For this table I ran UPET 0.3.1 with PET-OMat-S on 18 crystals of space group Imm2 and took their minimum optical phonon frequency, Young's modulus and Poisson's ratio from the output. The mean atomic mass I list is simply worked out from the formula of each crystal.

| crystal | mean atomic mass (u) | min. optical phonon at Γ (cm⁻¹) | Young's modulus (GPa) | Poisson's ratio |
|---|---|---|---|---|
| TiWO4 | 49 | 109 | 67.8 | 0.4005 |
| CoNiPtSi6 | 53 | 95 | 118.4 | 0.3803 |
| LaZnCu | 89 | 51 | 42.6 | 0.3681 |
| TiNb3N2 | 59 | 139 | 169.1 | 0.3513 |
| MgCdHg3S5 | 90 | 26 | 46.2 | 0.3495 |
| GaFe2N3 | 37 | 150 | 168.8 | 0.3439 |
| BeCd2Se2S | 71 | 44 | 59.7 | 0.3170 |
| Zn3TeSeS | 72 | 54 | 67.5 | 0.2920 |
| HfVAsP | 84 | 137 | 172.2 | 0.2872 |
| Ta5CrC3N3 | 86 | 89 | 390.5 | 0.2750 |
| AlGa2In2P5 | 55 | 57 | 99.3 | 0.2625 |
| NbVAsP | 62 | 175 | 225.4 | 0.2593 |
| TiTa3NbC5 | 74 | 88 | 440.1 | 0.2551 |
| Ga2InAsP2 | 65 | 64 | 94.5 | 0.2528 |
| Ta2W2CN3 | 98 | 136 | 522.6 | 0.2484 |
| Si7Ge3Sn4 | 64 | 38 | 91.3 | 0.2459 |
| Ga7As2P3N2 | 54 | 54 | 129.8 | 0.2413 |
| Ge9Pb | 86 | 36 | 82.8 | 0.2270 |

I get the highest Young's modulus for Ta2W2CN3 (522.6 GPa) and the lowest Young's modulus for LaZnCu (42.6 GPa). There is a loose tendency for crystals with a higher Young's modulus to have a higher minimum optical phonon frequency too. I'd point out Ga7As2P3N2 and TiWO4 as a counterexample. Ga7As2P3N2 has a Young's modulus of 129.8 GPa and TiWO4 one of 67.8 GPa, while their minimum optical phonon frequencies are 54 cm⁻¹ and 109 cm⁻¹, so the minimum optical phonon frequency of Ga7As2P3N2 is lower. Split by whether they contain carbon, the crystals give mean Young's moduli of 451.1 GPa (those 3) and 109.0 GPa (the rest).